**Minimum direct gaps across crystals that contain sodium**

For 11 crystals that contain sodium, we calculated the minimum direct gaps with HSE06@PBE, using GPAW 26.7.0, and collect the results here. Geometries were relaxed with PBE before the runs reported here. The mean atomic mass column is taken from the formulas rather than computed. As with all such calculations, it remains open whether all of these crystals can be made. Several exist only on paper.

| crystal | structure | mean atomic mass (u) | minimum direct gap (eV) |
|---|---|---|---|
| KNa7B4O10 | P1 | 18 | 5.389 |
| CsNaICl | R3m | 80 | 4.415 |
| CsNaI2 | P-3m1 | 102 | 4.426 |
| NaLiAs2F12 | R-3m | 25 | 7.257 |
| K4NaAgCl6 | Cmmm | 42 | 5.161 |
| Na2ZrWCl6 | P-3m1 | 53 | 0.979 |
| Na2LiGaAs2 | Cmce | 45 | 1.283 |
| NaSnBr2Cl | P4/mmm | 67 | 0.925 |
| NaZr2BiO6 | P4mm | 51 | 4.336 |
| NaLiAl2O4 | Pc | 18 | 6.051 |
| NaMgF3 | cubic perovskite | 21 | 8.545 |

In this set, the minimum direct gap is largest for NaMgF3 (8.545 eV) and smallest for NaSnBr2Cl (0.925 eV). On the whole, entries whose mean atomic mass is higher show a smaller minimum direct gap.

CsNaI2 runs against this trend: its mean atomic mass is higher than that of Na2ZrWCl6 (102 u against 53 u), yet its minimum direct gap, at 4.426 eV, is larger than the 0.979 eV of Na2ZrWCl6. Another exception is CsNaICl. Compared with Na2LiGaAs2, it has a higher mean atomic mass, 80 u against 45 u, yet a minimum direct gap that is larger, 4.415 eV against 1.283 eV. For the 4 crystals that contain chlorine, the mean minimum direct gap is 2.870 eV, compared with 5.327 eV for all other entries.